Computed shear modulus, lattice parameter a, elastic constant C12 and elastic constant C44 of selected crystals of space group P6_3mc that contain sulfur

The table lists the shear modulus, lattice parameter a, elastic constant C12 and elastic constant C44 of 11 crystals of space group P6_3mc that contain sulfur, calculated with PBE+D3(BJ) in VASP 6.6.1.

| crystal | shear modulus (GPa) | a (Å) | C12 (GPa) | C44 (GPa) |
|---|---|---|---|---|
| TiTeS | 13.57 | 3.486 | 43.40 | 7.55 |
| In2SeS | 14.82 | 3.955 | 22.11 | 8.77 |
| HfTeS | 15.23 | 3.664 | 43.95 | 9.18 |
| Al2SeS | 19.53 | 3.636 | 27.06 | 8.68 |
| GeSeS | 21.62 | 3.505 | 48.07 | 10.88 |
| ZrS2 | 23.15 | 3.638 | 28.04 | 7.85 |
| TaSeS | 28.20 | 3.362 | 59.45 | 8.60 |
| PtS2 | 32.91 | 3.553 | 66.63 | 18.70 |
| ReTeS | 34.01 | 3.237 | 27.73 | 21.79 |
| MoSeS | 44.30 | 3.212 | 47.32 | 22.41 |
| WSeS | 47.86 | 3.216 | 44.18 | 23.09 |

A higher shear modulus is mostly accompanied by a smaller lattice parameter a. For ZrS2 and TiTeS the trend does not hold: ZrS2 has the higher shear modulus (23.15 GPa, 13.57 GPa for TiTeS), and its lattice parameter a of 3.638 Å is larger than the 3.486 Å of TiTeS. In2SeS has the largest lattice parameter a in the table (3.955 Å), and MoSeS has the smallest lattice parameter a (3.212 Å).